Formation energy and lattice parameter a calculated for crystals of space group P2_1/c that contain antimony

We calculated the formation energy and lattice parameter a of 6 crystals of space group P2_1/c that contain antimony with MACE-MPA-0 in MACE 0.3.16. The table gives the values.

| crystal | formation energy (eV/atom) | a (Å) |
|---|---|---|
| NbSbO4 | −2.21 | 5.46 |
| Sn2Sb2O7 | −1.41 | 5.63 |
| Zn3Sb2O8 | −1.44 | 5.87 |
| RuSbS | −0.44 | 6.25 |
| TaSbO | −1.08 | 6.40 |
| CoSb2 | −0.18 | 6.56 |

The largest lattice parameter a in the table was found for CoSb2 (6.56 Å), the smallest lattice parameter a for NbSbO4 (5.46 Å). Crystals with a higher formation energy mostly had a larger lattice parameter a as well. Comparing Sn2Sb2O7 with Zn3Sb2O8 went against the tendency: the formation energy of Sn2Sb2O7 was higher (−1.41 eV/atom against −1.44 eV/atom), yet its lattice parameter a was smaller (5.63 Å against 5.87 Å).